### Selected crystals that contain titanium and their calculated mean nearest-neighbour distance and density of states near the Fermi level

Listed below are 8 crystals that contain titanium together with their mean nearest-neighbour distance and density of states near the Fermi level. These quantities were computed with r2SCAN, and the calculations were run in VASP.

| crystal | structure | mean nearest-neighbour distance (Å) | DOS within 0.2 eV of the Fermi level (states/eV per atom) |
|---|---|---|---|
| TiS | NiAs type | 2.478 | 0.631 |
| Ti2Rh | I4/mcm | 2.625 | 1.425 |
| TiMo2 | CdI2 type | 2.694 | 0.999 |
| Zr2TiNbN2 | Amm2 | 2.152 | 0.429 |
| TiPt3Si4 | Pm | 2.446 | 0.493 |
| TiNbAlC | P-6m2 | 2.317 | 0.328 |
| TiCo | WC type | 2.492 | 1.210 |
| TiNbSiC | R3m | 2.287 | 0.590 |

As a rule, though with some deviations, the crystals whose density of states near the Fermi level is higher are also those whose mean nearest-neighbour distance is larger. Ti2Rh and TiMo2 do not follow the tendency. The density of states near the Fermi level is 1.425 states/eV per atom for Ti2Rh and 0.999 states/eV per atom for TiMo2, so higher for Ti2Rh, while the mean nearest-neighbour distance of Ti2Rh (2.625 Å) is smaller than that of TiMo2 (2.694 Å). Of all the entries, Ti2Rh shows the highest density of states near the Fermi level (1.425 states/eV per atom), while TiNbAlC shows the lowest density of states near the Fermi level (0.328 states/eV per atom).